**Computed electron affinity and band gap for a set of films that contain indium**

The table below gives the electron affinity and band gap for 8 films that contain indium. All values were obtained from HSE06 calculations carried out in VASP. The structures entering the calculations were taken from an earlier relaxation with r2SCAN.

| crystal | crystal structure | film | electron affinity (eV) | band gap (eV) |
|---|---|---|---|---|
| InCdSbS(11-20) | R3m | 4.4 Å | 3.15 | 2.64 |
| Sc3AlInN5(010) | Imm2 | 4.5 Å | 2.18 | 2.32 |
| GaInAs2(11-20) | R3m | 8.3 Å | 3.62 | 1.70 |
| AlIn2SbP2(010) | Imm2 | 10.7 Å | 3.95 | 1.05 |
| GaIn4As5(11-20) | R3m | 6.4 Å | 4.31 | 1.01 |
| Al4InSb4P(100) | I-4 | 14.4 Å | 4.35 | 0.92 |
| InSb(110) | zinc blende | 7.0 Å | 4.16 | 0.81 |
| Ga2InSb3(100) | I-4m2 | 6.6 Å | 4.32 | 0.60 |

- For the majority of entries, a crystal whose band gap is larger than that of another has a smaller electron affinity.
- For InCdSbS(11-20) and Sc3AlInN5(010) the trend is reversed: InCdSbS(11-20) has the larger band gap of the two (2.64 eV against 2.32 eV), while its electron affinity is larger (3.15 eV against 2.18 eV).
- Among the crystals considered, InCdSbS(11-20) has the largest band gap (2.64 eV), whereas Ga2InSb3(100) has the smallest band gap (0.60 eV).